Log entry: formation energy, mean nearest-neighbour distance and density of states near the Fermi level of crystals that contain yttrium

Below are the formation energy, mean nearest-neighbour distance and density of states near the Fermi level for 13 crystals that contain yttrium. I computed every value with PBEsol in VASP.

| crystal | formation energy (eV/atom) | mean nearest-neighbour distance (Å) | DOS within 0.2 eV of the Fermi level (states/eV per atom) |
|---|---|---|---|
| Y3TiO6 (P-62m) | -3.27 | 2.045 | 0.48 |
| Y4Se3 (R-3m) | -1.58 | 2.823 | 0.56 |
| Y2AlP3 (P-6m2) | -1.01 | 2.709 | 0.20 |
| YGaAu (P6_3/mmc) | -0.85 | 2.760 | 0.45 |
| YIr2 (cubic Laves) | -0.80 | 2.802 | 0.61 |
| YNbB4 (Pmmm) | -0.76 | 2.033 | 0.13 |
| YInP2 (P4/mmm) | -0.75 | 2.764 | 0.36 |
| YSn3 (Cu3Au type) | -0.52 | 3.285 | 0.55 |
| NaYBi (I4/mmm) | -0.45 | 3.205 | 0.64 |
| Ca3Y3Sn2 (Pmmm) | -0.42 | 3.378 | 1.01 |
| YMg2 (cubic Laves) | -0.08 | 3.167 | 1.12 |
| YGa3B3 (R3m) | 0.19 | 1.957 | 0.29 |
| YGa6 (Pm-3m) | 0.48 | 2.558 | 0.62 |

The density of states near the Fermi level of YMg2, 1.12 states/eV per atom, is the highest density of states near the Fermi level here, while that of YNbB4, 0.13 states/eV per atom, is the lowest density of states near the Fermi level. Crystals with a larger mean nearest-neighbour distance mostly have a higher density of states near the Fermi level as well, though not in every case.

I note YInP2 as an exception. Against YGa6, it has the larger mean nearest-neighbour distance (2.764 Å against 2.558 Å), while its density of states near the Fermi level is lower (0.36 states/eV per atom against 0.62 states/eV per atom). Similar mean nearest-neighbour distance, different density of states near the Fermi level: NaYBi has 3.205 Å and 0.64 states/eV per atom, YMg2 has 3.167 Å and 1.12 states/eV per atom.